Computed maximum zone-centre phonon frequency without LO shift and elastic constant C12 across crystals that contain phosphorus

The following table gives maximum zone-centre phonon frequency without LO shift and elastic constant C12 for each of 10 crystals that contain phosphorus, as calculated at the PBEsol level in the unnamed plane-wave code.

```
crystal           max. phonon at Γ, no LO shift (cm⁻¹)  C12 (GPa)
Mn2P (I4/mcm)                                    512.4     234.89
Cu2PS4 (I-42m)                                   505.4      33.42
Ca4P2O (I4/mmm)                                  458.9      21.61
Sn3P4 (P6_3/m)                                   373.0      37.00
Cu3PS4 (I-42m)                                   458.5      76.82
Al2SbP (P3m1)                                    411.0      44.12
InBP2 (P-4m2)                                    637.0      39.54
AlGaIn4P6 (P3m1)                                 432.0      49.99
MgGePN (P3m1)                                    703.2      53.32
Nb3P2C (R32)                                     418.8     158.94
```

Comparing the maximum zone-centre phonon frequency without LO shift with the elastic constant C12 across the table reveals no consistent pattern. The elastic constant C12 ranges from 21.61 GPa for Ca4P2O to 234.89 GPa for Mn2P. The maximum zone-centre phonon frequency without LO shift is almost equal for Al2SbP (411.0 cm⁻¹) and Nb3P2C (418.8 cm⁻¹), whereas the elastic constant C12 is 44.12 GPa for the former and 158.94 GPa for the latter.